Calculated band gap, maximum zone-centre phonon frequency without LO shift and formation energy for crystals that contain lead

Calculated here with LDA in VASP: band gap, maximum zone-centre phonon frequency without LO shift and formation energy of 11 crystals that contain lead, one row per crystal.

\begin{tabular}{lrrr}
\hline
crystal & band gap (eV) & max. phonon at Γ, no LO shift (cm⁻¹) & formation energy (eV/atom) \\
\hline
CsPbHBr2 (P4/mmm) & 0.00 & 111.23 & -1.02 \\
Cs2SnPbI6 (Pmc2\_1) & 1.99 & 134.66 & -1.30 \\
Na3Pb2 (Cmmm) & 0.00 & 165.13 & -0.15 \\
Si2Pb3C (I-4m2) & 0.00 & 426.65 & 0.90 \\
GePb2C (P3m1) & 0.00 & 460.76 & 1.09 \\
SiPbS4 (P-4m2) & 0.45 & 552.41 & -0.26 \\
SnPbBi2O6 (R3) & 2.04 & 562.03 & -1.58 \\
Ba2ZrPbO6 (P4/mmm) & 1.69 & 746.88 & -2.89 \\
Sr2SnPbO6 (P4/mmm) & 0.00 & 750.94 & -2.27 \\
BaZr2PbO6 (Pm) & 3.27 & 788.46 & -3.26 \\
Sr2ZrPbO6 (P4/mmm) & 2.11 & 806.13 & -2.83 \\
\hline
\end{tabular}

The 3 crystals that contain zirconium have a mean band gap of 2.36 eV, against 0.56 eV for the rest. Sorting by band gap roughly reverses the order by formation energy, with a larger band gap usually meaning a lower formation energy. Not every pair follows the tendency. The band gap of SiPbS4 is larger than that of Sr2SnPbO6 (0.45 eV versus 0.00 eV), while its formation energy of −0.26 eV/atom is higher than the −2.27 eV/atom of Sr2SnPbO6. Not all of these crystals are known to be makeable, and calculations like these cannot tell. Some are paper crystals only.